We calculate the minimum direct gap, effective hole mass and effective electron mass of 8 crystals that contain mercury. We use PW91 and run the calculations in GPAW 26.7.0. The table below shows the results. The geometries are those relaxed with PBE, not with the method used for the values. No calculation gives the mean atomic mass. We take it from the formula.

| crystal | minimum direct gap (eV) | mean atomic mass (u) | hole mass (mₑ) | electron mass (mₑ) |
|---|---|---|---|---|
| Zn2CdHgTe4 (Cm) | 0.319 | 119.3 | 0.1 | 0.036 |
| HgPbS2 (P3m1) | 0.807 | 118.0 | 0.7 | 0.182 |
| Mg3CdHg2Te6 (Pm) | 0.474 | 112.7 | 0.1 | 0.056 |
| AgHgAsS3 (Cc) | 1.280 | 79.9 | 1.1 | 0.557 |
| MgZn2Hg3S6 (P3m1) | 0.309 | 79.1 | 0.2 | 0.065 |
| Zn5Hg3S8 (P3m1) | 0.498 | 74.1 | 0.3 | 0.090 |
| Mg2Zn3Hg3S8 (P3m1) | 0.374 | 68.9 | 0.3 | 0.107 |
| Zn3HgS4 (P3m1) | 0.775 | 65.6 | 0.4 | 0.122 |

AgHgAsS3 has the largest minimum direct gap in the table, at 1.280 eV. MgZn2Hg3S6 has the smallest, at 0.309 eV. Crystals with a larger effective hole mass mostly have a larger minimum direct gap as well. An exception is MgZn2Hg3S6 against Mg3CdHg2Te6: MgZn2Hg3S6 has the larger effective hole mass of the two (0.2 mₑ against 0.1 mₑ), yet its minimum direct gap of 0.309 eV is smaller than that of Mg3CdHg2Te6 (0.474 eV). Group the crystals. Those that contain zinc (5 of them) average 0.455 eV in minimum direct gap. The remaining ones average 0.854 eV.